Here we report the volume per atom and Fermi velocity for 8 crystals that contain molybdenum, all calculated with PBEsol using GPAW.

| crystal | volume per atom (Å³) | mean Fermi velocity (×10⁵ m/s) |
|---|---|---|
| TaMoCN (P3m1) | 10.5 | 3.7 |
| TaMoSiC (R3m) | 13.3 | 3.9 |
| NiMo (WC type) | 13.0 | 4.4 |
| ZrCrMo2 (P2/m) | 15.5 | 4.7 |
| TaNbMo2 (P2/m) | 16.3 | 6.2 |
| WMo (P4/mmm) | 15.8 | 6.7 |
| TaMo3 (R-3m) | 15.8 | 7.5 |
| W2Mo (CdI2 type) | 15.6 | 7.9 |

The table's largest volume per atom belongs to TaNbMo2 (16.3 Å³), its smallest to TaMoCN (10.5 Å³). The data show a tendency for the volume per atom to follow the Fermi velocity, so crystals with a higher Fermi velocity mostly show a larger volume per atom. W2Mo and TaNbMo2 run against this tendency: W2Mo has the higher Fermi velocity (7.9 ×10⁵ m/s against 6.2 ×10⁵ m/s), yet its volume per atom is smaller (15.6 Å³ against 16.3 Å³).